Maximum gap near the Fermi level and change in volume per atom of point defects in crystals that contain selenium

Here are 15 point defects in crystals that contain selenium together with their maximum gap near the Fermi level and change in volume per atom. These values are calculated, not measured: the method is LDA, and the program is SIESTA 5.4.2.

```
crystal	crystal structure	defect	max. gap near the Fermi level (eV)	change in volume (%)
Li2HfPbSe4	Pmm2	Sb-doped, cell of 32 atoms	0.5	-1.877
Zn3TeSeS	P3m1	P-doped, cell of 24 atoms	0.8	-1.425
NaInSe2	R-3m	14.3% Ti	0.8	-1.411
W4Te3Se5	Cm	10% P	0.5	-0.718
Mg3ZnCd2Se6	Cm	8.33% P	1.4	-0.693
Ga4TeSe2S	P3m1	I-doped, cell of 32 atoms	0.5	-0.458
ReSeS	P-1	8.33% Cl	1.0	0.097
Mg4TeSe3	P-43m	As-doped, cell of 32 atoms	1.6	0.193
W3MoTe4Se4	Pmm2	Bi-doped, cell of 24 atoms	0.6	0.425
WMoSe2S2	P-6m2	Nb-doped, cell of 24 atoms	0.6	0.555
Sc2GeSb2Se7	P-3m1	4.76% I	0.3	0.880
Cd2SeS	P3m1	In-doped, −2.4% biaxial strain in the (0001) plane, cell of 36 atoms	0.7	0.892
Cd5Se2S3	R3m	11.1% Cl	0.5	1.922
Zn4SeS3	Pm	8.33% Cl	1.9	2.117
W2SeS3	Pmm2	12.5% Sb	0.4	4.381
```

In this set of crystals, knowing the maximum gap near the Fermi level tells us little about the change in volume per atom. Reading down the maximum gap near the Fermi level column, Zn4SeS3 with 8.33% Cl has the largest value at 1.9 eV, and Sc2GeSb2Se7 with 4.76% I has the smallest at 0.3 eV.